For 13 tin-doped crystals, the table reports the substitution energy and change in volume per atom as calculated with PBE in VASP.

<table>
<tr><th>crystal</th><th>crystal structure</th><th>defect</th><th>substitution energy (eV)</th><th>change in volume (%)</th></tr>
<tr><td>YF3</td><td>ReO3 type</td><td>Sn-doped, cell of 32 atoms</td><td>7.8</td><td>−0.27</td></tr>
<tr><td>YPtSb</td><td>half-Heusler</td><td>Sn-doped, cell of 24 atoms</td><td>0.4</td><td>0.29</td></tr>
<tr><td>Zn2CdO3</td><td>P3m1</td><td>Sn-doped, cell of 24 atoms</td><td>−0.5</td><td>0.47</td></tr>
<tr><td>AlPt3</td><td>I4/mcm</td><td>Sn-doped, cell of 32 atoms</td><td>1.5</td><td>1.37</td></tr>
<tr><td>Al6Re</td><td>Cmcm</td><td>Sn-doped, cell of 28 atoms</td><td>1.1</td><td>1.65</td></tr>
<tr><td>Nb3Ga3N8</td><td>Pm</td><td>Sn-doped, cell of 28 atoms</td><td>1.6</td><td>1.71</td></tr>
<tr><td>AlAgTe2</td><td>R3m</td><td>Sn-doped, cell of 28 atoms</td><td>0.1</td><td>1.73</td></tr>
<tr><td>Al3Ru2</td><td>I4/mmm</td><td>Sn-doped, cell of 25 atoms</td><td>1.2</td><td>1.93</td></tr>
<tr><td>ZrHfAl4C5</td><td>R3m</td><td>Sn-doped, cell of 33 atoms</td><td>2.0</td><td>1.99</td></tr>
<tr><td>Sc2GaN3</td><td>P-3m1</td><td>Sn-doped, cell of 24 atoms</td><td>1.2</td><td>2.02</td></tr>
<tr><td>Co4Si3Ge</td><td>R3</td><td>Sn-doped, cell of 32 atoms</td><td>1.3</td><td>2.08</td></tr>
<tr><td>Al2GaP3</td><td>Cm</td><td>Sn-doped, cell of 24 atoms</td><td>2.0</td><td>2.45</td></tr>
<tr><td>NiSi</td><td>Pnma</td><td>Sn-doped, cell of 32 atoms</td><td>1.3</td><td>2.60</td></tr>
</table>

No crystal here exceeds Sn-doped NiSi in change in volume per atom (2.60 %), and none falls below Sn-doped YF3 (−0.27 %). No clear pattern connects the changes in volume per atom in this table with the substitution energies. The defects are neutral, and their energies refer to atoms exchanged with the pure elements.